We report the bulk modulus, maximum zone-centre phonon frequency without LO shift and density of 16 crystals of two elements, calculated at the r2SCAN level with GPAW 26.7.0.

```json
[
  {"crystal": "SiGe (P-3m1)", "bulk modulus (GPa)": 85, "max. phonon at Γ, no LO shift (cm⁻¹)": 490.02, "density (g/cm³)": 3.899},
  {"crystal": "SrSi2 (P4_132)", "bulk modulus (GPa)": 63, "max. phonon at Γ, no LO shift (cm⁻¹)": 413.98, "density (g/cm³)": 3.400},
  {"crystal": "AlW (Cmmm)", "bulk modulus (GPa)": 209, "max. phonon at Γ, no LO shift (cm⁻¹)": 364.24, "density (g/cm³)": 11.489},
  {"crystal": "TaGe (P6_3/mmc)", "bulk modulus (GPa)": 123, "max. phonon at Γ, no LO shift (cm⁻¹)": 297.59, "density (g/cm³)": 9.646},
  {"crystal": "Cu3Pt2 (P-3m1)", "bulk modulus (GPa)": 160, "max. phonon at Γ, no LO shift (cm⁻¹)": 249.07, "density (g/cm³)": 12.748},
  {"crystal": "MgAu (CsCl type)", "bulk modulus (GPa)": 92, "max. phonon at Γ, no LO shift (cm⁻¹)": 204.68, "density (g/cm³)": 10.430},
  {"crystal": "SrS (rock salt)", "bulk modulus (GPa)": 53, "max. phonon at Γ, no LO shift (cm⁻¹)": 186.67, "density (g/cm³)": 3.599},
  {"crystal": "WMo (CsCl type)", "bulk modulus (GPa)": 291, "max. phonon at Γ, no LO shift (cm⁻¹)": 184.04, "density (g/cm³)": 14.687},
  {"crystal": "ZrZn (CsCl type)", "bulk modulus (GPa)": 115, "max. phonon at Γ, no LO shift (cm⁻¹)": 176.88, "density (g/cm³)": 7.092},
  {"crystal": "HgTe (P3_221)", "bulk modulus (GPa)": 15, "max. phonon at Γ, no LO shift (cm⁻¹)": 173.71, "density (g/cm³)": 8.470},
  {"crystal": "HfRu (CsCl type)", "bulk modulus (GPa)": 209, "max. phonon at Γ, no LO shift (cm⁻¹)": 169.67, "density (g/cm³)": 13.713},
  {"crystal": "Ba2Si (antifluorite)", "bulk modulus (GPa)": 23, "max. phonon at Γ, no LO shift (cm⁻¹)": 164.41, "density (g/cm³)": 3.894},
  {"crystal": "NaBi (P4/mmm)", "bulk modulus (GPa)": 33, "max. phonon at Γ, no LO shift (cm⁻¹)": 159.82, "density (g/cm³)": 6.816},
  {"crystal": "ZrHf (WC type)", "bulk modulus (GPa)": 103, "max. phonon at Γ, no LO shift (cm⁻¹)": 120.60, "density (g/cm³)": 9.763},
  {"crystal": "K3Bi (Fm-3m)", "bulk modulus (GPa)": 14, "max. phonon at Γ, no LO shift (cm⁻¹)": 117.37, "density (g/cm³)": 3.449},
  {"crystal": "VRu (CsCl type)", "bulk modulus (GPa)": 265, "max. phonon at Γ, no LO shift (cm⁻¹)": 55.55, "density (g/cm³)": 9.270}
]
```

Across the set, bulk modulus spans 14 GPa (K3Bi) to 291 GPa (WMo). A higher bulk modulus mostly goes with a higher density, though not in every case. An exception is SrSi2, whose bulk modulus of 63 GPa exceeds that of HgTe (15 GPa), yet whose density (3.400 g/cm³) is lower than that of HgTe (8.470 g/cm³). The trend is also broken by VRu, whose bulk modulus (265 GPa) is higher than that of Cu3Pt2 (160 GPa) but whose density (9.270 g/cm³) is lower than the 12.748 g/cm³ found for Cu3Pt2.